Maximum zone-centre phonon frequency without LO shift, minimum optical phonon frequency, density and formation energy of crystals that contain aluminium from calculation

Below are 11 crystals that contain aluminium. Their maximum zone-centre phonon frequency without LO shift, minimum optical phonon frequency, density and formation energy come from PBEsol calculations carried out in GPAW.

```
crystal,"max. phonon at Γ, no LO shift (cm⁻¹)",min. optical phonon at Γ (cm⁻¹),density (g/cm³),formation energy (eV/atom)
Al2BiAs (P3m1),349,40.76,5.164,-0.0963
Ti3AlN (Pm-3m),661,180.41,4.475,-1.0321
AlGaInAs3 (P3m1),360,43.69,4.905,-0.2808
Al2O3 (R3m),848,223.73,3.681,-2.9540
Al4CuRu (R-3m),315,93.42,4.633,-0.2361
AlGa3SbAs3 (P3m1),364,41.05,4.941,-0.2316
Al2CuPt (P-3m1),276,131.84,8.121,-0.4461
Al4SbAs3 (Amm2),371,52.45,3.861,-0.3265
YAl2InN4 (P2/m),644,120.86,6.019,-0.9375
AlInCu (Fmmm),246,83.11,6.732,-0.0376
AlIr3 (Cu3Au type),272,100.11,17.973,-0.3080
```

The minimum optical phonon frequency ranges from 40.76 cm⁻¹ for Al2BiAs to 223.73 cm⁻¹ for Al2O3. The minimum optical phonon frequency and the formation energy tend to move in opposite directions: a higher minimum optical phonon frequency usually means a lower formation energy. For Al4CuRu and Al4SbAs3, the minimum optical phonon frequency is 93.42 cm⁻¹ and 52.45 cm⁻¹, and the formation energy is -0.2361 eV/atom and -0.3265 eV/atom. Here the crystal with the higher minimum optical phonon frequency has the higher formation energy, against the tendency. The 4 crystals that contain arsenic have a mean minimum optical phonon frequency of 44.49 cm⁻¹, the others one of 133.35 cm⁻¹.